This entry collects formation energy and minimum direct gap of 11 crystals of three elements. We calculated everything with MS2, using VASP 6.6.1.

| crystal | formation energy (eV/atom) | minimum direct gap (eV) |
|---|---|---|
| Li6MgI8 (Fm-3m) | -1.3333 | 4.08 |
| ZrHfO4 (Cmmm) | -3.6311 | 3.94 |
| SiGeO4 (Cmmm) | -2.2834 | 3.39 |
| Al2AsP (R3m) | -0.6721 | 2.59 |
| SrMg2N2 (P-3m1) | -0.7780 | 2.11 |
| Tl3I2Br (P-6m2) | -0.7058 | 2.01 |
| MgWN2 (P6_3/mmc) | -0.9870 | 1.85 |
| TaVO5 (P2/m) | -2.5468 | 0.90 |
| InAlN2 (R3m) | -0.6323 | 0.86 |
| Zr3Si5C8 (P-4) | -0.0116 | 0.61 |
| KMgBi (P4/nmm) | -0.4716 | 0.54 |

On the whole, crystals with a higher formation energy have a smaller minimum direct gap, though not every pair follows this. Compare Al2AsP with TaVO5: formation energy is -0.6721 eV/atom and -2.5468 eV/atom, minimum direct gap is 2.59 eV and 0.90 eV. So Al2AsP has the higher formation energy but the larger minimum direct gap.